Here you will find calculated values of the maximum zone-centre phonon frequency without LO shift and longitudinal speed of sound for 13 crystals of four elements. The calculations were done with PBE in CP2K.

| crystal | structure | max. phonon at Γ, no LO shift (cm⁻¹) | longitudinal speed of sound (km/s) |
|---|---|---|---|
| Cd2HgTe2S | P3m1 | 243.42 | 3.1 |
| GaAuAsCl | I2_12_12_1 | 283.91 | 2.9 |
| LaSc2S4Cl | P4/mmm | 327.18 | 5.3 |
| Al2GaSb2As | Imm2 | 335.84 | 4.7 |
| Al3Ga2InP6 | P31m | 414.56 | 6.4 |
| InSbAsN | P3m1 | 430.33 | 3.9 |
| ScAlInN3 | P3m1 | 647.89 | 7.8 |
| YAl2InN4 | P-42m | 652.69 | 6.8 |
| YNbGe2O8 | I-4 | 714.98 | 6.9 |
| HfZn2GeO6 | R3 | 717.35 | 6.5 |
| K2TaSbO6 | Fm-3m | 811.85 | 7.1 |
| Cd2WMoO8 | P2 | 854.12 | 4.5 |
| AlB2PN2 | P3m1 | 960.84 | 11.0 |

Looking at the longitudinal speed of sound and the maximum zone-centre phonon frequency without LO shift side by side, the two tend to rise together. ScAlInN3 and Cd2WMoO8 go against this tendency. The longitudinal speed of sound of ScAlInN3 (7.8 km/s) is higher than that of Cd2WMoO8 (4.5 km/s), yet its maximum zone-centre phonon frequency without LO shift (647.89 cm⁻¹) is lower than the maximum zone-centre phonon frequency without LO shift of Cd2WMoO8 (854.12 cm⁻¹). For the 4 crystals in the table that contain oxygen, the maximum zone-centre phonon frequency without LO shift averages 774.58 cm⁻¹, while the remaining crystals average 477.41 cm⁻¹.